**C-axis lattice thermal conductivity at 300 K, transverse speed of sound and elastic constant C13 for crystals that contain germanium**

Below are 6 crystals that contain germanium with their c-axis lattice thermal conductivity at 300 K, transverse speed of sound and elastic constant C13. All values are calculated: PET-MAD-S 1.6, run in UPET 0.3.1.

```
crystal          c-axis lattice thermal conductivity at 300 K (W/(m K))  transverse speed of sound (km/s)  C13 (GPa)
Zr3Ge3N8 (R-3m)                                                    10.3                             3.622     135.39
MgGeN2 (P3m1)                                                      43.9                             4.393      53.77
LiAlGeO4 (I-4)                                                     16.6                             3.327      58.11
ZrHfGe2O8 (I-4)                                                     7.0                             3.709     137.79
Si3Ge4Pb (R3m)                                                      3.9                             2.666      35.94
Ge5SnN8 (R-3m)                                                     35.0                             4.791      83.73
```

The transverse speed of sound is highest for Ge5SnN8, with 4.791 km/s, and lowest for Si3Ge4Pb, with 2.666 km/s. The transverse speed of sound and the c-axis lattice thermal conductivity at 300 K tend to rise together in this table. Compare ZrHfGe2O8 and LiAlGeO4. The transverse speed of sound of ZrHfGe2O8 is higher (3.709 km/s against 3.327 km/s), but its c-axis lattice thermal conductivity at 300 K, 7.0 W/(m K), is lower than that of LiAlGeO4, 16.6 W/(m K).